**Calculated maximum atomic spin moment, maximum gap near the Fermi level and maximum shift of a host atom of point defects in crystals that contain fluorine**

The maximum atomic spin moment, maximum gap near the Fermi level and maximum shift of a host atom below were calculated for 6 point defects in crystals that contain fluorine with PBEsol, using Quantum ESPRESSO.

| crystal | crystal structure | defect | max. spin moment of an atom (μB) | max. gap near the Fermi level (eV) | max. shift of a host atom (Å) |
|---|---|---|---|---|---|
| CaF2 | Pnma | F vacancy (3-fold site), cell of 23 atoms | 0.04 | 5.4 | 0.045 |
| Li6MgF8 | Fm-3m | F vacancy (6-fold site), cell of 29 atoms | 0.02 | 5.6 | 0.066 |
| LiF | I4/mmm | Li vacancy, −1.6% biaxial strain in the (001) plane, cell of 31 atoms | 0.09 | 9.2 | 0.106 |
| BaAlBO3F2 | P-62c | Ba vacancy, cell of 47 atoms | 0.11 | 6.3 | 0.143 |
| LaOF | P4/nmm | La interstitial, cell of 25 atoms | 0.19 | 3.1 | 0.279 |
| LiNbF6 | R-3 | Cu interstitial, −2% biaxial strain in the (0001) plane, cell of 33 atoms | 0.13 | 1.4 | 0.369 |

Of all entries, the Cu interstitial in LiNbF6 has the largest maximum shift of a host atom (0.369 Å) and the F vacancy in CaF2 the smallest (0.045 Å). Crystals with a larger maximum atomic spin moment mostly have a larger maximum shift of a host atom as well. Against this tendency, the maximum atomic spin moment of the F vacancy in CaF2 exceeds that of the F vacancy in Li6MgF8 (0.04 μB against 0.02 μB), while its maximum shift of a host atom is smaller: 0.045 Å against 0.066 Å.